### Point defects in crystals that contain palladium: density of states near the Fermi level and maximum atomic spin moment

We calculate the density of states near the Fermi level and maximum atomic spin moment of 7 point defects in crystals that contain palladium with WC in SIESTA and collect the values in the table below. Before these calculations, PBEsol relaxes the crystal structures.

```
crystal     crystal structure                                      defect  DOS within 0.4 eV of the Fermi level (states/eV per atom)  max. spin moment of an atom (μB)
Ni2Pd               CdI2 type                                      25% Co                                                       1.43                               1.8
Co5Pd                      Cm  Co vacancy (site 4 of 5), cell of 35 atoms                                                       0.97                               1.8
FeCoNiPd                 Pmmm                                      25% Cu                                                       0.75                               3.0
MnPd2                    Pnma                  Co-doped, cell of 24 atoms                                                       0.67                               4.0
MnPd                CsCl type                  Ag-doped, cell of 32 atoms                                                       0.64                               4.0
AlFeCu3Pd3              P-4m2                                    16.7% Ga                                                       0.61                               3.2
MnFePdSi                F-43m                                      25% Pt                                                       0.45                               3.3
```

The table shows a tendency for the density of states near the Fermi level to decrease as the maximum atomic spin moment increases. Compare Co-doped MnPd2 with AlFeCu3Pd3 with 16.7% Ga: Co-doped MnPd2 has the larger maximum atomic spin moment (4.0 μB versus 3.2 μB) but the higher density of states near the Fermi level (0.67 states/eV per atom versus 0.61 states/eV per atom). The density of states near the Fermi level peaks at 1.43 states/eV per atom for Ni2Pd with 25% Co and bottoms out at 0.45 states/eV per atom for MnFePdSi with 25% Pt. Of the crystals, 3 contain manganese. Their mean density of states near the Fermi level is 0.59 states/eV per atom, compared with 0.94 states/eV per atom for the rest.